# Calculated lattice thermal conductivity at 300 K, mean nearest-neighbour distance and bulk modulus for crystals of space group Imm2

PBEsol calculations in VASP gave the lattice thermal conductivity at 300 K, mean nearest-neighbour distance and bulk modulus listed here for 13 crystals of space group Imm2.

```
crystal    lattice thermal conductivity at 300 K (W/(m K))  mean nearest-neighbour distance (Å)  bulk modulus (GPa)
ZnCd2Te3                                              5.28                                 2.69               44.28
Zn3Te2Se                                             11.18                                 2.51               54.85
MgCd2S3                                               9.36                                 2.47               60.39
Al3Sb2P                                              29.19                                 2.47               62.48
Zn2HgSe2S                                             2.82                                 2.43               63.46
Al2InSbP2                                            19.12                                 2.45               67.73
Zn2BeSe2S                                            14.96                                 2.29               74.34
AlGaInP3                                             31.89                                 2.40               78.88
AlGa2AsP2                                            36.32                                 2.37               80.31
GaInBP3                                              23.29                                 2.23               94.85
Al2BP3                                               60.60                                 2.11              103.84
AlGa2P2N                                             27.34                                 2.16              107.36
B3SbAsP                                             177.05                                 2.06              134.76
```

B3SbAsP has the highest bulk modulus in the table, 134.76 GPa, and ZnCd2Te3 the lowest bulk modulus, 44.28 GPa. On the whole, the mean nearest-neighbour distance is smaller where the bulk modulus is higher. One exception is Al2InSbP2 compared with Zn2HgSe2S: a higher bulk modulus (67.73 GPa against 63.46 GPa), but a larger mean nearest-neighbour distance (2.45 Å against 2.43 Å). Of the crystals, 3 contain boron. Their mean bulk modulus is 111.15 GPa, against 69.41 GPa for the others.